### Crystals of space group P31m that contain chlorine compared by lattice parameter c, mean nearest-neighbour distance and density

Calculations with PBE+D3(BJ), run in VASP 6.6.1, supplied the lattice parameter c, mean nearest-neighbour distance and density of the 9 crystals of space group P31m that contain chlorine collected in the table below. Unlike the other columns, the mean atomic mass needs no calculation of this kind, since it comes straight from the formula.

| crystal | c (Å) | mean nearest-neighbour distance (Å) | density (g/cm³) | mean atomic mass (u) |
|---|---|---|---|---|
| ZrHfBr3Cl3 | 6.0697 | 2.5759 | 4.47 | 77 |
| Sb2I3Cl3 | 6.3955 | 2.8234 | 4.31 | 91 |
| Ca6Bi3Br2Cl | 7.5374 | 2.9401 | 4.14 | 89 |
| Zn6P3Br2Cl | 6.7406 | 2.3558 | 4.09 | 57 |
| Zn6P3BrCl2 | 6.6415 | 2.3465 | 3.90 | 53 |
| ZrTiBr3Cl3 | 5.9648 | 2.5099 | 3.68 | 61 |
| Ca6Sb3Br2Cl | 7.5174 | 2.9248 | 3.23 | 67 |
| Ca6As3Br2Cl | 7.4499 | 2.8459 | 3.03 | 55 |
| Ca6P3Br2Cl | 7.4236 | 2.8016 | 2.55 | 44 |

Broadly speaking, a larger lattice parameter c goes hand in hand with a larger mean nearest-neighbour distance in this table. The trend does not always hold. Zn6P3Br2Cl has a larger lattice parameter c than ZrHfBr3Cl3 (6.7406 Å against 6.0697 Å), yet its mean nearest-neighbour distance is smaller: 2.3558 Å compared with 2.5759 Å. Of all the crystals listed, Ca6Bi3Br2Cl has the largest lattice parameter c, namely 7.5374 Å, and ZrTiBr3Cl3 the smallest, namely 5.9648 Å. Replacing a single element with the next one down its group of the periodic table raises the lattice parameter c at every step: Ca6P3Br2Cl 7.4236 Å, Ca6As3Br2Cl 7.4499 Å, Ca6Sb3Br2Cl 7.5174 Å, Ca6Bi3Br2Cl 7.5374 Å.